Below are 14 crystals that contain tin with their maximum zone-centre phonon frequency without LO shift, elastic constant C44 and Debye temperature, calculated with PET-OMat-S using UPET 0.3.1.

| crystal | max. phonon at Γ, no LO shift (cm⁻¹) | C44 (GPa) | elastic Debye temperature (K) |
|---|---|---|---|
| FeOs2Sn (Heusler) | 204.3 | 91 | 304.81 |
| Si4Ge4SnC (R3m) | 717.2 | 38 | 351.00 |
| CuAuSn2 (P-31m) | 203.6 | 35 | 225.89 |
| Cu2AgAuSn2 (I4mm) | 167.5 | 31 | 203.50 |
| CoAgAu4Sn6 (P3m1) | 218.9 | 26 | 165.88 |
| Ni4CuAgSn2 (R-3m) | 215.6 | 25 | 221.62 |
| MnCuAgSnSe4 (I-4) | 210.8 | 22 | 194.96 |
| Ge3Sn2Pb2C (R3m) | 480.8 | 20 | 197.70 |
| InCuSn2 (P-3m1) | 153.9 | 17 | 153.96 |
| PtSnO2 (R-3m) | 477.3 | 17 | 200.32 |
| GeSnTeS (P4/mmm) | 109.5 | 13 | 237.14 |
| AuSnBi (P3m1) | 125.3 | 13 | 92.96 |
| SnPb3Te2S2 (P4/mmm) | 181.2 | 12 | 187.05 |
| GeSn4Te4S (R3m) | 195.6 | 12 | 149.87 |

- Of all entries, Si4Ge4SnC has the highest Debye temperature (351.00 K) and AuSnBi the lowest Debye temperature (92.96 K).
- On the whole, the Debye temperature and the elastic constant C44 rise together, though not in every case.
- GeSnTeS and CoAgAu4Sn6 run the other way. The Debye temperature of GeSnTeS, at 237.14 K, is higher than the 165.88 K of CoAgAu4Sn6, yet the elastic constant C44 of GeSnTeS is lower, at 13 GPa against 26 GPa.

A calculation like this says nothing about whether each crystal can be made. A few of them are known only on paper.